We calculated the density of states near the Fermi level and Fermi velocity of 6 crystals of two elements with LDA in Elk 10.4.9 and give the results in the table. All structures used here come from an earlier relaxation with r2SCAN+rVV10. The mean atomic mass is not a calculated result. It follows directly from the formula.

```json
[
  {"crystal": "AuO2 (R-3m)", "mean atomic mass (u)": 76, "DOS within 0.2 eV of the Fermi level (states/eV per atom)": 0.794, "mean Fermi velocity (×10⁵ m/s)": 2.267},
  {"crystal": "AuO2 (Fmmm)", "mean atomic mass (u)": 76, "DOS within 0.2 eV of the Fermi level (states/eV per atom)": 0.779, "mean Fermi velocity (×10⁵ m/s)": 2.464},
  {"crystal": "Se2C (CdI2 type)", "mean atomic mass (u)": 57, "DOS within 0.2 eV of the Fermi level (states/eV per atom)": 0.575, "mean Fermi velocity (×10⁵ m/s)": 6.118},
  {"crystal": "MoS2 (R-3m)", "mean atomic mass (u)": 53, "DOS within 0.2 eV of the Fermi level (states/eV per atom)": 0.481, "mean Fermi velocity (×10⁵ m/s)": 3.303},
  {"crystal": "TiS2 (R-3m)", "mean atomic mass (u)": 37, "DOS within 0.2 eV of the Fermi level (states/eV per atom)": 0.161, "mean Fermi velocity (×10⁵ m/s)": 2.814},
  {"crystal": "NiO2 (fluorite)", "mean atomic mass (u)": 30, "DOS within 0.2 eV of the Fermi level (states/eV per atom)": 0.758, "mean Fermi velocity (×10⁵ m/s)": 2.666}
]
```

On the whole, the density of states near the Fermi level falls as the Fermi velocity rises: where the Fermi velocity is higher, the density of states near the Fermi level tends to be lower. Compare Se2C and TiS2: the Fermi velocity is 6.118 ×10⁵ m/s for Se2C and 2.814 ×10⁵ m/s for TiS2, while the density of states near the Fermi level is 0.575 states/eV per atom and 0.161 states/eV per atom. So here the higher Fermi velocity goes with the higher density of states near the Fermi level.

Split by whether they contain oxygen, the crystals give mean densities of states near the Fermi level of 0.777 states/eV per atom (the 3 that do) and 0.406 states/eV per atom (the rest). No crystal here has a density of states near the Fermi level above that of AuO2 (R-3m), which is 0.794 states/eV per atom, and none has one below that of TiS2, which is 0.161 states/eV per atom.